Calculations with VASP at the PBE+D3(BJ) level have now been completed for 11 titanium vacancies in crystals that contain sulfur, and the table gives their outward shift of the neighbours, maximum shift of a host atom and defect formation energy.

| crystal | crystal structure | defect | mean outward shift of neighbours (Å) | max. shift of a host atom (Å) | defect formation energy (eV) |
|---|---|---|---|---|---|
| Ti2Sn2SeS7 | P3m1 | Ti vacancy (next to 6 S), cell of 35 atoms | -0.189 | 0.8 | 5.4 |
| TiSnSeS3 | Pm | Ti vacancy, cell of 23 atoms | -0.151 | 0.8 | 4.6 |
| TiSn2S6 | P-3m1 | Ti vacancy, cell of 35 atoms | -0.075 | 0.7 | 6.2 |
| TiWSeS3 | P3m1 | Ti vacancy, cell of 23 atoms | -0.002 | 1.0 | 4.4 |
| ZrTiS4 | P-3m1 | Ti vacancy, cell of 23 atoms | 0.006 | 0.1 | 7.6 |
| TiS2 | P-3m1 | Ti vacancy, cell of 26 atoms | 0.037 | 0.1 | 7.3 |
| TiPt2Se4S2 | P3m1 | Ti vacancy, cell of 35 atoms | 0.043 | 0.2 | 5.3 |
| ZrTiSe2S2 | P-3m1 | Ti vacancy, cell of 23 atoms | 0.052 | 0.1 | 7.2 |
| TiSeS | P-6m2 | Ti vacancy (next to 6 Se), cell of 23 atoms | 0.183 | 1.7 | 4.0 |
| Hf2TiSe3S3 | P3m1 | Ti vacancy, cell of 35 atoms | 0.197 | 1.0 | 5.3 |
| TiSnSe2S2 | P3m1 | Ti vacancy, cell of 23 atoms | 0.200 | 1.1 | 5.2 |

- Ranked by defect formation energy, the Ti vacancy in ZrTiS4 stands at the top with 7.6 eV and the Ti vacancy in TiSeS at the bottom with 4.0 eV.
- In general, the maximum shift of a host atom is smaller where the defect formation energy is higher, with some exceptions.
- Against this trend, the Ti vacancy in Hf2TiSe3S3 has a higher defect formation energy than the Ti vacancy in TiSnSeS3 (5.3 eV and 4.6 eV), but its maximum shift of a host atom of 1.0 Å is larger than the 0.8 Å of the Ti vacancy in TiSnSeS3.
- With almost equal defect formation energies, 5.3 eV for the Ti vacancy in TiPt2Se4S2 and 5.2 eV for the Ti vacancy in TiSnSe2S2, the two still differ in maximum shift of a host atom: 0.2 Å against 1.1 Å.
- Averaged over the 8 crystals that contain selenium, the defect formation energy is 5.2 eV, compared with 7.0 eV for all others.

Defect energies are given for neutral defects, with atoms exchanged with the pure elements.